Here are the minimum direct gap, ionisation energy and electron affinity I calculated for 9 films with (010) faces, using PBEsol+D3 as implemented in GPAW. The geometries come from an earlier relaxation with PBE, not from these calculations.

\begin{tabular}{lrrrrr}
\hline
crystal & crystal structure & film & minimum direct gap (eV) & ionisation energy (eV) & electron affinity (eV) \\
\hline
Sb4Te3Se3(010) & C2/m & 6.2 Å & 0.20 & 4.7 & 4.463 \\
GaIn4As5(010) & Imm2 & 10.8 Å & 0.60 & 4.8 & 4.226 \\
Ga2Te3(010) & Cc & 6.4 Å & 0.84 & 5.0 & 4.473 \\
GaIn2AsP2(010) & Imm2 & 8.3 Å & 0.92 & 5.1 & 4.135 \\
LiBC5(010) & Amm2 & 7.6 Å & 1.60 & 5.1 & 4.506 \\
AlGa3As2P2(010) & Cm & 4.0 Å & 2.04 & 5.5 & 3.607 \\
Zn3CdHg2Se6(010) & Cm & 12.7 Å & 0.87 & 5.6 & 4.739 \\
CaMgC4(010) & Cm & 7.4 Å & 2.77 & 6.0 & 3.299 \\
SnSiO4(010) & Cmmm & 6.5 Å & 1.57 & 7.6 & 6.024 \\
\hline
\end{tabular}

Of all the crystals in the table, SnSiO4(010) has the highest ionisation energy, at 7.6 eV, while Sb4Te3Se3(010) has the lowest, at 4.7 eV. The minimum direct gap and the ionisation energy broadly go together here, so that a larger minimum direct gap usually comes with a higher ionisation energy. An example that does not follow the pattern is LiBC5(010), whose minimum direct gap of 1.60 eV exceeds the 0.87 eV of Zn3CdHg2Se6(010), while the ionisation energy of LiBC5(010) (5.1 eV) is lower than that of Zn3CdHg2Se6(010) (5.6 eV). Although the minimum direct gap of LiBC5(010) (1.60 eV) is close to that of SnSiO4(010) (1.57 eV), the two crystals are quite far apart in ionisation energy, with 5.1 eV against 7.6 eV.